For 8 point defects in crystals that contain oxygen, I ran HSE06@PBE calculations in GPAW and collected the maximum gap near the Fermi level and maximum atomic spin moment in the table below. All geometries come from an earlier relaxation with r2SCAN.

<table>
<tr><th>crystal</th><th>crystal structure</th><th>defect</th><th>max. gap near the Fermi level (eV)</th><th>max. spin moment of an atom (μB)</th></tr>
<tr><td>Y2TaNbO8</td><td>C2</td><td>Br-doped, cell of 24 atoms</td><td>3.5</td><td>0.640</td></tr>
<tr><td>BPO4</td><td>I-4</td><td>Sn-doped, cell of 48 atoms</td><td>4.2</td><td>0.271</td></tr>
<tr><td>Rb3NbO8</td><td>I-42m</td><td>P-doped, cell of 24 atoms</td><td>2.3</td><td>0.260</td></tr>
<tr><td>YAlO3</td><td>R32</td><td>16.7% N</td><td>2.6</td><td>0.249</td></tr>
<tr><td>CsClO3</td><td>R3m</td><td>S-doped, cell of 35 atoms</td><td>3.3</td><td>0.234</td></tr>
<tr><td>ZrO2</td><td>P4_2/nmc</td><td>P-doped, cell of 24 atoms</td><td>1.9</td><td>0.223</td></tr>
<tr><td>Tl2O</td><td>–</td><td>11.1% N, sheet</td><td>0.9</td><td>0.221</td></tr>
<tr><td>CaSeO4</td><td>I4_1/a</td><td>H-doped, cell of 24 atoms</td><td>2.2</td><td>0.152</td></tr>
</table>

There is a tendency for the maximum atomic spin moment to be larger where the maximum gap near the Fermi level is larger. An exception to this is S-doped CsClO3 compared with P-doped Rb3NbO8. Its maximum gap near the Fermi level is larger (3.3 eV against 2.3 eV), and still its maximum atomic spin moment (0.234 μB) is smaller than that of P-doped Rb3NbO8 (0.260 μB).